For 19 crystals that contain copper, the formation energy, mean nearest-neighbour distance and density of states near the Fermi level were calculated with r2SCAN, using the unnamed code. The results are given in the following table. The mean atomic mass in the table is not a result of the calculations. It follows directly from the chemical formula.

```
crystal      structure  formation energy (eV/atom)  mean nearest-neighbour distance (Å)  DOS within 0.2 eV of the Fermi level (states/eV per atom)  mean atomic mass (u)
Al3Cu2           P-3m1                      -0.197                                 2.46                                                       0.21                    42
Ni6Cu2C          Fm-3m                       0.036                                 2.00                                                       0.95                    55
TiCu            P4/nmm                      -0.151                                 2.58                                                       0.58                    56
Zr3Al3NiCu2      P-62m                      -0.577                                 2.57                                                       0.47                    60
Cu3AsSe3S          R3m                      -0.209                                 2.32                                                       0.36                    67
TiNbCu2           Pmmm                       0.016                                 2.65                                                       0.90                    67
Ga3Cu2           P-3m1                      -0.043                                 2.47                                                       0.36                    67
NbAlCuRh          P4mm                      -0.485                                 2.60                                                       0.59                    72
InCu5              R32                       0.028                                 2.59                                                       0.28                    72
ZrCu            P4/nmm                      -0.131                                 2.70                                                       0.57                    77
Cu4AgSn             C2                       0.088                                 2.61                                                       0.27                    80
InCuSe2           R-3m                      -0.384                                 2.69                                                       0.45                    84
CoCuAgSn          Pmmm                       0.278                                 2.64                                                       0.63                    87
NiCu3Ag2Sn2        R3m                       0.135                                 2.62                                                       0.31                    88
NiCuAg4Sb2        Pmm2                       0.140                                 2.79                                                       0.31                   100
ZrTaCu2          P-6m2                       0.283                                 2.78                                                       0.57                   100
CuAg5Sn2            Pm                       0.055                                 2.88                                                       0.25                   105
LaCuAuGe2        I-4m2                      -0.619                                 2.68                                                       0.26                   109
CuIrMo2           P4mm                       0.148                                 2.63                                                       1.17                   112
```

The data show that a larger mean nearest-neighbour distance is usually found alongside a higher mean atomic mass. An exception is found in CuIrMo2 and ZrCu: the mean atomic mass of CuIrMo2 is higher (112 u against 77 u), but its mean nearest-neighbour distance of 2.63 Å is smaller than the 2.70 Å of ZrCu. Although Ni6Cu2C and TiCu are close in mean atomic mass, at 55 u and 56 u, their mean nearest-neighbour distance is 2.00 Å and 2.58 Å respectively.